For 6 crystals of space group P4mm we tabulate the Fermi velocity and maximum atomic spin moment. These are computed results, obtained with r2SCAN+rVV10 using VASP 6.6.1. The crystal structures had been relaxed beforehand with a different method, PBEsol.

```
crystal   mean Fermi velocity (×10⁵ m/s)  max. spin moment of an atom (μB)
MnFePdPt                            5.28                             3.974
MnFeNiPt                            4.87                             3.741
MnCdCoSi                            4.56                             3.011
CoPtRhRu                            3.96                             1.901
AlCoNiCu                            3.20                             1.856
CoCuPtRu                            3.40                             1.773
```

The maximum atomic spin moment and the Fermi velocity tend to rise together: a larger maximum atomic spin moment mostly goes with a higher Fermi velocity. The trend does not hold for AlCoNiCu and CoCuPtRu. Although the maximum atomic spin moment of AlCoNiCu is larger (1.856 μB against 1.773 μB), its Fermi velocity of 3.20 ×10⁵ m/s is lower than the 3.40 ×10⁵ m/s of CoCuPtRu.

If we separate out the 3 crystals that contain manganese, their mean maximum atomic spin moment comes to 3.575 μB, compared with 1.843 μB for the rest. The largest maximum atomic spin moment in the table belongs to MnFePdPt, at 3.974 μB, and the smallest to CoCuPtRu, at 1.773 μB.